## Table of band gaps for crystals that contain magnesium

Values of band gaps for 13 crystals that contain magnesium are given below. They were computed with GPAW 26.7.0 using rSCAN. Crystal structures were relaxed with PBE before these calculations. Mean atomic mass is derived from the formula, not from the calculations.

```
crystal             mean atomic mass (u)  band gap (eV)
Mg2TiSiO6 (R3)                     22.06            3.8
MgZnSi2O6 (P2/m)                   24.18            3.7
MgCuBiBr (P4/mmm)                  94.18            0.0
BaMg2Bi2 (P-3m1)                  120.78            1.0
Ba2MgBr6 (P-3m1)                   86.49            3.3
MgZnAl4O8 (F-43m)                  23.26            5.0
MgZnSeS (R3m)                      50.18            2.4
MgSiO3 (C2/c)                      20.08            5.3
MgPb2Br6 (P-3m1)                  102.01            3.1
MgZnO2 (R-3m)                      30.42            3.1
BaSrMg4Bi4 (P-3m1)                115.81            1.0
MgZn4SnO6 (Cm)                     41.71            0.9
SrMg2Bi2 (P-3m1)                  110.84            1.0
```

- A larger band gap mostly goes with a lower mean atomic mass.
- One exception: band gap is 3.1 eV for MgPb2Br6 and 0.9 eV for MgZn4SnO6, while mean atomic mass is 102.01 u for MgPb2Br6 and 41.71 u for MgZn4SnO6, so the mean atomic mass of MgPb2Br6 is higher despite its larger band gap.
- Another case: BaMg2Bi2 has a larger band gap than MgCuBiBr (1.0 eV vs. 0.0 eV), while the mean atomic mass of BaMg2Bi2 (120.78 u) is higher than that of MgCuBiBr (94.18 u).
- Band gap: maximum 5.3 eV for MgSiO3, minimum 0.0 eV for MgCuBiBr.
- Mean band gap: 0.8 eV for the 4 crystals that contain bismuth, 3.4 eV for the rest.

Calculations like these do not establish that every listed crystal can be made. Some are known only on paper.